Listed are 12 crystals with the Heusler structure with their formation energy, elastic constant C44 and lattice parameter a, as calculated by PET-OMAD-S in UPET.

```
crystal  formation energy (eV/atom)  C44 (GPa)  a (Å)
HfGaPd2                     −0.7539      22.84  6.340
TaAlRu2                     −0.7072     131.79  6.120
LiAl2Ir                     −0.7010     102.07  5.990
MgZnPd2                     −0.6423      74.44  6.140
LiIn2Pt                     −0.5231      57.12  6.513
LuRu2Sn                     −0.4119      71.85  6.456
TiGaAu2                     −0.3578      45.28  6.379
Li2AgBi                     −0.3489      34.59  6.603
V2AlRe                      −0.1898      92.25  6.012
TiInCu2                     −0.1515      78.75  6.163
NbAlCu2                     −0.0736      63.36  6.041
AlCu2Ru                     −0.0351     115.36  5.844
```

Of the crystals listed, Li2AgBi has the largest lattice parameter a, at 6.603 Å, and AlCu2Ru the smallest, at 5.844 Å. Crystals with a larger lattice parameter a tend to have a lower elastic constant C44, though not without exceptions. The tendency does not hold for LiIn2Pt compared with HfGaPd2. With lattice parameter a values of 6.513 Å and 6.340 Å, their elastic constants C44 are 57.12 GPa and 22.84 GPa, so the elastic constant C44 of LiIn2Pt is higher. The tendency is also broken by TiInCu2 and NbAlCu2: the lattice parameter a is larger for TiInCu2 (6.163 Å) than for NbAlCu2 (6.041 Å), yet the elastic constant C44 of TiInCu2, 78.75 GPa, is higher than the 63.36 GPa found for NbAlCu2.